Crystals of space group Cm that contain germanium: calculated lattice parameter b, maximum zone-centre phonon frequency without LO shift and bulk modulus

This table covers 6 crystals of space group Cm that contain germanium. The columns give lattice parameter b, maximum zone-centre phonon frequency without LO shift and bulk modulus, calculated with PBE using GPAW.

```
crystal   b (Å)  max. phonon at Γ, no LO shift (cm⁻¹)  bulk modulus (GPa)
SiGe3Sn2   4.25                                 356.2                53.3
GeSnTeS    4.17                                 193.5                28.4
SiGe       3.97                                 466.2                74.8
GeSnS2     3.95                                 237.2                35.1
Ge3C       3.65                                 847.6                84.9
SiGe2C3    3.21                                 917.3               172.5
```

Sorted by the bulk modulus, the crystals stand in exactly the same order as sorted by the maximum zone-centre phonon frequency without LO shift. The highest bulk modulus belongs to SiGe2C3. The lowest belongs to GeSnTeS. The mean bulk modulus is 38.9 GPa among the 3 crystals that contain tin. It is 110.7 GPa among the others.